### Point defects in crystals that contain nitrogen: defect formation energy and gap between filled and empty levels

We use the unnamed code with r2SCAN to calculate the defect formation energy and gap between filled and empty levels of 11 point defects in crystals that contain nitrogen. The table shows the results.

```json
[
  {"crystal": "Sc4In3N7", "crystal structure": "C2/m", "defect": "Sc-on-In antisite (site 2 of 2), cell of 28 atoms", "defect formation energy (eV)": -4.6, "gap between filled and empty levels (eV)": 1.6},
  {"crystal": "ScAlN2", "crystal structure": "Pna2_1", "defect": "Al vacancy, cell of 31 atoms", "defect formation energy (eV)": 9.5, "gap between filled and empty levels (eV)": 0.6},
  {"crystal": "Ta3NbN4", "crystal structure": "Cmm2", "defect": "Nb vacancy, cell of 31 atoms", "defect formation energy (eV)": 3.9, "gap between filled and empty levels (eV)": 0.0},
  {"crystal": "In5As2P2N", "crystal structure": "R3m", "defect": "In-on-As antisite (site 2 of 2), cell of 30 atoms", "defect formation energy (eV)": 2.2, "gap between filled and empty levels (eV)": 0.0},
  {"crystal": "Hf3Ti3N4O6", "crystal structure": "Amm2", "defect": "O vacancy (next to 4 Ti), cell of 47 atoms", "defect formation energy (eV)": 5.3, "gap between filled and empty levels (eV)": 0.5},
  {"crystal": "Ga3InN4", "crystal structure": "P6_3mc", "defect": "Ga interstitial, cell of 49 atoms", "defect formation energy (eV)": 6.9, "gap between filled and empty levels (eV)": 0.0},
  {"crystal": "Ge3N4", "crystal structure": "P31c", "defect": "N vacancy (site 2 of 4), cell of 27 atoms", "defect formation energy (eV)": 3.0, "gap between filled and empty levels (eV)": 0.0},
  {"crystal": "LiH3C3N3ClO3", "crystal structure": "R3m", "defect": "O vacancy, cell of 27 atoms", "defect formation energy (eV)": 4.3, "gap between filled and empty levels (eV)": 3.8},
  {"crystal": "InAlN2", "crystal structure": "I-42d", "defect": "Al-on-In antisite, cell of 32 atoms", "defect formation energy (eV)": -2.5, "gap between filled and empty levels (eV)": 1.9},
  {"crystal": "YGa2N3", "crystal structure": "P3m1", "defect": "N interstitial, cell of 25 atoms", "defect formation energy (eV)": 2.1, "gap between filled and empty levels (eV)": 0.5},
  {"crystal": "SiGe5N8", "crystal structure": "I-4", "defect": "N interstitial, cell of 29 atoms", "defect formation energy (eV)": 4.2, "gap between filled and empty levels (eV)": 0.8}
]
```

The highest defect formation energy we find is that of the Al vacancy in ScAlN2, 9.5 eV, and the lowest defect formation energy is that of the Sc-on-In antisite in Sc4In3N7, −4.6 eV. For this set of crystals, knowing the gap between filled and empty levels tells us little about the defect formation energy. If we split the table, the 4 crystals that contain indium reach a mean defect formation energy of 0.5 eV, and the rest reach 4.6 eV. All defects here are neutral. Their energies refer to atoms exchanged with the pure elements.